# Calculated effective electron mass, density, volume per atom and minimum direct gap for crystals that contain boron

Below you find the effective electron mass, density, volume per atom and minimum direct gap of 15 crystals that contain boron. None of these values were measured. They were calculated with AM05 in SIESTA 5.4.2.

| crystal | structure | electron mass (mₑ) | density (g/cm³) | volume per atom (Å³) | minimum direct gap (eV) |
|---|---|---|---|---|---|
| BN | wurtzite | 0.41 | 3.48 | 5.9 | 8.31 |
| B4PN3 | P-43m | 0.34 | 3.29 | 7.3 | 1.48 |
| AlBN2 | P3m1 | 0.49 | 3.31 | 8.2 | 5.15 |
| GaBN2 | P-4m2 | 0.45 | 5.34 | 8.4 | 3.59 |
| Al2GaBN4 | I-42m | 0.38 | 4.20 | 9.4 | 2.99 |
| Ga2BN3 | R3 | 0.35 | 5.64 | 9.4 | 2.61 |
| ScBO3 | R-3c | 1.43 | 3.47 | 9.9 | 4.26 |
| InBN2 | P3m1 | 0.17 | 6.06 | 10.5 | 0.79 |
| InBO3 | R-3c | 0.44 | 5.40 | 10.7 | 3.05 |
| LuBO3 | R-3c | 0.47 | 6.90 | 11.3 | 5.38 |
| Al2In3BN6 | Cm | 0.19 | 5.66 | 12.1 | 1.10 |
| RbZn2BH2O3 | R32 | 0.64 | 3.45 | 14.8 | 4.48 |
| LiBS2 | R3m | 0.45 | 2.25 | 15.1 | 1.16 |
| AlBP2 | P-4m2 | 0.35 | 2.60 | 15.9 | 0.50 |
| Al2In3BP6 | Cm | 0.41 | 3.85 | 21.4 | 0.58 |

There is a tendency in the table. Crystals with a larger effective electron mass generally show a larger minimum direct gap. It holds for most crystals, but not necessarily for all. Not every crystal follows this trend. Compare ScBO3 with BN. ScBO3 has the larger effective electron mass of the two, 1.43 mₑ against 0.41 mₑ. Yet its minimum direct gap is smaller, 4.26 eV against 8.31 eV. Likewise, Al2In3BP6 and B4PN3 do not fit the tendency. The effective electron mass of Al2In3BP6, 0.41 mₑ, is larger than the 0.34 mₑ of B4PN3. Even so, Al2In3BP6 has the smaller minimum direct gap. Its value is 0.58 eV, while B4PN3 has 1.48 eV. Some crystals contain oxygen. There are 4 of them. On average, their effective electron mass is 0.74 mₑ. For the others, the average is 0.36 mₑ.